**Elemental crystals compared by density and volume per atom**

Using the unnamed code, the density and volume per atom of 10 elemental crystals were calculated with r2SCAN. The results are set out in the table below.

| crystal | structure | density (g/cm³) | volume per atom (Å³) |
|---|---|---|---|
| Co | Pm-3n | 9.57 | 10.22 |
| Yb | P6_3/mmc | 8.13 | 35.36 |
| Cd | P6/mmm | 7.70 | 24.25 |
| Sb | P6_3/mmc | 7.46 | 27.09 |
| Sn | hcp | 7.30 | 26.99 |
| Sn | P6/mmm | 7.17 | 27.49 |
| Sb | P6/mmm | 7.05 | 28.68 |
| Te | R-3m | 6.54 | 32.39 |
| Si | hcp | 3.40 | 13.73 |
| B | bcc | 2.97 | 6.04 |

Looking down the column for density, we find the highest value for Co (9.57 g/cm³) and the lowest for B (2.97 g/cm³). Ordering the crystals by density does not bring any evident order to their volume per atom. To obtain the density, divide the mean atomic mass in u by the volume per atom in Å³, then multiply by 1.6605 to convert to g/cm³.